# Calculated mean nearest-neighbour distance and density of crystals that contain germanium

Scope: 8 crystals that contain germanium. Quantities: mean nearest-neighbour distance and density. Method: LDA, run in CP2K 2026.2. No calculation is needed for the mean atomic mass, which follows from the formula.

```
crystal,mean nearest-neighbour distance (Å),density (g/cm³),mean atomic mass (u)
Cd2Ge2Te3Se (Pmmm),2.8794,6.9,104.0
InGe (zinc blende),2.6211,5.6,93.7
Si2Ge3Pb2C (Cmm2),2.2356,6.8,87.6
Ge7Sn (R3),2.4538,6.1,78.4
Si2Ge3Sn (P3m1),2.4028,4.8,65.5
Si6GeSn (Pm),2.3615,3.5,45.0
Zn2SiGeP4 (Pc),2.2644,3.9,44.4
Si7Ge (I-42m),2.3372,2.8,33.7
```

As a rule, the mean atomic mass is higher for the crystals whose density is higher. Compare Si2Ge3Pb2C and InGe. The density is 6.8 g/cm³ for Si2Ge3Pb2C and 5.6 g/cm³ for InGe, and the mean atomic mass is 87.6 u for Si2Ge3Pb2C and 93.7 u for InGe. The crystal with the higher density thus has the lower mean atomic mass, against the tendency. Volume per atom: 27.7 Å³ for InGe, 21.3 Å³ for Si2Ge3Pb2C. This explains why InGe is less dense than Si2Ge3Pb2C despite its heavier atoms, as density equals mean atomic mass over volume per atom. Cd2Ge2Te3Se has the highest density in the table, 6.9 g/cm³, and Si7Ge the lowest, 2.8 g/cm³. LDA tends to underestimate volumes slightly. The densities are therefore slightly too high.